# Transverse speed of sound and lattice thermal conductivity at 300 K across crystals of space group P-43m

For 9 crystals of space group P-43m, we calculated the transverse speed of sound and lattice thermal conductivity at 300 K. The calculations used PBEsol and were carried out in VASP.

| crystal | transverse speed of sound (km/s) | lattice thermal conductivity at 300 K (W/(m K)) |
|---|---|---|
| SiC7 | 10.01 | 285.6 |
| Be4TeS3 | 4.11 | 47.8 |
| In4BiP3 | 2.12 | 7.7 |
| Ga4SbAs3 | 2.67 | 23.2 |
| Zn3HgS4 | 2.28 | 5.6 |
| Zn4Te3S | 2.17 | 9.5 |
| Be4Te3Se | 2.94 | 49.1 |
| Mg3ZnO4 | 3.54 | 37.1 |
| NaLi7Se4 | 2.78 | 4.4 |

SiC7 has the highest transverse speed of sound in the table. The lowest belongs to In4BiP3. The transverse speed of sound and the lattice thermal conductivity at 300 K mostly move together. A higher transverse speed of sound usually comes with a higher lattice thermal conductivity at 300 K. NaLi7Se4 and Zn4Te3S go against this tendency. NaLi7Se4 has the higher transverse speed of sound, 2.78 km/s against 2.17 km/s. Yet its lattice thermal conductivity at 300 K is lower, 4.4 W/(m K) against 9.5 W/(m K).